The following table holds results for 11 crystals that contain gadolinium, namely their maximum atomic spin moment and mean nearest-neighbour distance. These were computed with PBEsol in VASP 6.6.1.

| crystal | max. spin moment of an atom (μB) | mean nearest-neighbour distance (Å) |
|---|---|---|
| GdInCuO4 (I4mm) | 6.772 | 2.08 |
| Gd2SeO2 (I4/mmm) | 6.776 | 2.45 |
| GdAg3Si2 (P6/mmm) | 6.868 | 2.70 |
| GdAg2Si2 (I4/mmm) | 6.776 | 2.56 |
| GdInO3 (P3m1) | 6.772 | 2.23 |
| GdRu2 (cubic Laves) | 6.792 | 2.79 |
| GdSn3 (Cu3Au type) | 6.689 | 3.29 |
| GdPt2 (cubic Laves) | 6.762 | 2.85 |
| GdFe2 (cubic Laves) | 6.995 | 2.66 |
| GdB3O6 (C2/c) | 6.796 | 1.47 |
| GdSb (rock salt) | 6.789 | 3.09 |

The maximum atomic spin moment ranges from 6.689 μB for GdSn3 to 6.995 μB for GdFe2. In this table, the mean nearest-neighbour distance and the maximum atomic spin moment show no clear relation to each other.